Table 1 lists the mean nearest-neighbour distance, density and transverse speed of sound of 8 crystals of space group P4/mmm, calculated at the PET-OMAD-S level with UPET 0.3.1.

| crystal | mean nearest-neighbour distance (Å) | density (g/cm³) | transverse speed of sound (km/s) |
|---|---|---|---|
| BaSrBi6 | 3.520 | 9.698 | 1.4 |
| CaTl2Sn | 3.326 | 8.880 | 1.3 |
| BaSrCl4 | 3.035 | 3.434 | 1.8 |
| Sn2AsP | 2.808 | 6.437 | 2.4 |
| Ta2Al5Pt | 2.713 | 9.114 | 2.8 |
| Sr2CaSbN | 2.696 | 4.592 | 3.0 |
| AlCuIr2 | 2.564 | 15.201 | 2.6 |
| ZnNiCu2 | 2.500 | 9.145 | 2.7 |

Sr2CaSbN shows the highest transverse speed of sound in the set, 3.0 km/s, and CaTl2Sn the lowest, 1.3 km/s. Across the table, mean nearest-neighbour distance and transverse speed of sound broadly move in opposite directions. One departure from this trend involves Ta2Al5Pt and AlCuIr2: although the mean nearest-neighbour distance of Ta2Al5Pt is larger (2.713 Å versus 2.564 Å), its transverse speed of sound, 2.8 km/s, is higher than that of AlCuIr2, 2.6 km/s.